C-axis product of resistivity and mean free path and c-axis phonon-limited resistivity at 300 K of crystals of space group R-3m: calculated values

In the table, calculated values of the c-axis product of resistivity and mean free path and c-axis phonon-limited resistivity at 300 K are given for 18 crystals of space group R-3m. The calculations were performed with the unnamed code at the r2SCAN level.

```
crystal,c-axis product of resistivity and mean free path (×10⁻¹⁶ Ω m²),c-axis phonon-limited resistivity at 300 K (μΩ cm)
NbAlC2,19.6,56.20
Ti2GaC,40.2,41.96
Hf2Al3Ni,10.9,21.06
TiAlC2,12.9,22.70
PtIr,4.0,7.79
ScHfN2,10.3,10.89
IrRu,4.3,6.88
Hf2GaC,40.5,44.69
AlCu,10.6,6.10
LuZrN2,11.2,14.39
Hf2C,13.9,52.17
V2AlC,10.4,51.09
ScZrN2,10.6,14.06
Ta2Al3Ni,14.7,18.27
Ti2C,19.7,50.05
ScTiN2,9.9,14.55
Zr3C2,35.3,38.09
Sc2GeSe,52.2,27.35
```

The highest c-axis phonon-limited resistivity at 300 K in the table is found for NbAlC2 (56.20 μΩ cm), and the lowest for AlCu (6.10 μΩ cm). Crystals with a higher c-axis phonon-limited resistivity at 300 K tend to have a larger c-axis product of resistivity and mean free path as well. Not every pair fits. For V2AlC the c-axis phonon-limited resistivity at 300 K is 51.09 μΩ cm and the c-axis product of resistivity and mean free path is 10.4 ×10⁻¹⁶ Ω m². For Ta2Al3Ni they are 18.27 μΩ cm and 14.7 ×10⁻¹⁶ Ω m². The c-axis product of resistivity and mean free path of V2AlC is smaller, although its c-axis phonon-limited resistivity at 300 K is higher. A further exception is observed for Hf2C and Sc2GeSe: the c-axis phonon-limited resistivity at 300 K of Hf2C is higher (52.17 μΩ cm against 27.35 μΩ cm), but its c-axis product of resistivity and mean free path is smaller than that of Sc2GeSe (13.9 ×10⁻¹⁶ Ω m² against 52.2 ×10⁻¹⁶ Ω m²). Along the series ScTiN2 14.55 μΩ cm, ScZrN2 14.06 μΩ cm, ScHfN2 10.89 μΩ cm, obtained by replacing one element with its heavier group homologues, a steady fall in the c-axis phonon-limited resistivity at 300 K is observed.